### Maximum shift of a host atom and outward shift of the neighbours across point defects in crystals that contain molybdenum

The table below lists maximum shift of a host atom and outward shift of the neighbours for 14 point defects in crystals that contain molybdenum. All values were calculated with PET-MAD-S 1.6+D3(BJ) in UPET.

| crystal | crystal structure | defect | max. shift of a host atom (Å) | mean outward shift of neighbours (Å) |
|---|---|---|---|---|
| WMo3Se4S4 | P3m1 | Se-on-Mo antisite (next to 6 S), cell of 36 atoms | 0.14 | 0.11 |
| WMo3Se6S2 | P3m1 | Se vacancy (site 4 of 6), cell of 35 atoms | 0.09 | 0.08 |
| Mo4Te3S5 | Cm | S vacancy (site 5 of 5), cell of 23 atoms | 0.19 | 0.07 |
| W3MoS8 | P-6m2 | S-on-W antisite (site 2 of 2), cell of 48 atoms | 0.08 | 0.05 |
| Mo3Se2S4 | – | Se vacancy, sheet, cell of 35 atoms | 0.09 | 0.05 |
| WMoTeSe3 | P3m1 | Te-on-Se antisite (site 3 of 3), cell of 24 atoms | 0.05 | 0.05 |
| Mo4Se3S5 | Pm | Se-on-S antisite (site 4 of 5), cell of 24 atoms | 0.03 | 0.03 |
| W3MoSe7S | P3m1 | W vacancy (site 3 of 3), cell of 35 atoms | 0.09 | 0.03 |
| Mo4Te2Se3S3 | Pm | Te vacancy (site 2 of 2), cell of 23 atoms | 0.09 | 0.01 |
| Mo4Te3SeS4 | Pm | Te vacancy (site 3 of 3), cell of 23 atoms | 0.11 | 0.00 |
| WMoSe4 | P-6m2 | W-on-Mo antisite, cell of 24 atoms | 0.01 | -0.01 |
| W4MoSe5S5 | Cm | S-on-Se antisite (site 4 of 5), cell of 30 atoms | 0.05 | -0.01 |
| KMo3Se3 | P6_3/m | Mo vacancy, cell of 27 atoms | 0.18 | -0.04 |
| MgMoH2O5 | P-1 | Mo vacancy, cell of 35 atoms | 1.66 | -0.71 |

The maximum shift of a host atom of the Mo vacancy in MgMoH2O5 is the largest here, 1.66 Å. The maximum shift of a host atom of the W-on-Mo antisite in WMoSe4 is the smallest, 0.01 Å. Sorting by outward shift of the neighbours doesn't bring the maximum shift of a host atom into any clear order. For the 11 crystals that contain selenium, I get a mean maximum shift of a host atom of 0.08 Å. The remaining ones give 0.64 Å.